All values in the table below are results of calculations with PBE in VASP. They give the change in volume per atom, density of states near the Fermi level and substitution energy of 7 point defects in crystals that contain hafnium.

```
crystal	crystal structure	defect	change in volume (%)	DOS within 0.4 eV of the Fermi level (states/eV per atom)	substitution energy (eV)
HfTi2CN2	P3m1	Na-doped, cell of 24 atoms	-0.238	0.29	4.0
HfTi3N4	R-3m	W-doped, cell of 32 atoms	0.287	0.40	3.4
HfMoC	P3m1	B-doped, cell of 27 atoms	0.484	0.66	0.6
HfNb3C4	R-3m	Ti-doped, cell of 32 atoms	-1.097	0.34	0.3
HfTi2N3	P-3m1	Zr-doped, cell of 24 atoms	0.265	0.38	0.1
ZrHf2BC2	P3m1	Nb-doped, cell of 24 atoms	-1.501	0.25	-0.1
HfTi4N5	C2/m	O-doped, cell of 30 atoms	0.320	0.42	-1.6
```

Crystals with a larger change in volume per atom tend to have a higher density of states near the Fermi level as well. A counterexample is provided by Na-doped HfTi2CN2 and Ti-doped HfNb3C4. The change in volume per atom is -0.238 % for Na-doped HfTi2CN2 and -1.097 % for Ti-doped HfNb3C4, so that of Na-doped HfTi2CN2 is larger. The density of states near the Fermi level is 0.29 states/eV per atom for Na-doped HfTi2CN2 and 0.34 states/eV per atom for Ti-doped HfNb3C4, so that of Na-doped HfTi2CN2 is lower.